**Net spin moment per atom and density of states near the Fermi level of crystals that contain molybdenum: calculated values**

Calculations with LDA in GPAW gave the net spin moment per atom and density of states near the Fermi level of 13 crystals that contain molybdenum, which the table reports. The crystal structures were relaxed beforehand with PBE. Unlike the other columns, the mean atomic mass comes directly from the formula.

| crystal | structure | net moment per atom (μB) | DOS within 0.2 eV of the Fermi level (states/eV per atom) | mean atomic mass (u) |
|---|---|---|---|---|
| KMoAsCl2 | P-6m2 | 0.236 | 0.3 | 56.2 |
| CrMoC2 | R-3m | 0.360 | 0.7 | 43.0 |
| CoMoGe | P-62m | 0.179 | 1.4 | 75.8 |
| Ti3CoRuMo | P4mm | 0.000 | 0.8 | 66.6 |
| CrMoN2 | P4/mmm | 0.502 | 0.8 | 44.0 |
| TaNbMnMo3 | R3m | 0.150 | 1.3 | 102.8 |
| IrMoTe2Se2 | P2/m | 0.079 | 0.6 | 116.9 |
| MnMoGe2 | P2_1 | 0.560 | 0.7 | 74.0 |
| TiAl4Mo | F222 | 0.065 | 1.1 | 42.0 |
| TiMoN2 | P3m1 | 0.000 | 0.6 | 43.0 |
| TaCo5IrMo | Amm2 | 0.000 | 1.0 | 95.5 |
| Co6WMo | P-6m2 | 0.149 | 0.9 | 79.2 |
| NbCo6Mo | P-6m2 | 0.001 | 1.0 | 67.8 |

No consistent trend connects the density of states near the Fermi level with the net spin moment per atom here. Averaged over the 3 crystals that contain titanium, the net spin moment per atom is 0.022 μB. For the remaining crystals it is 0.222 μB.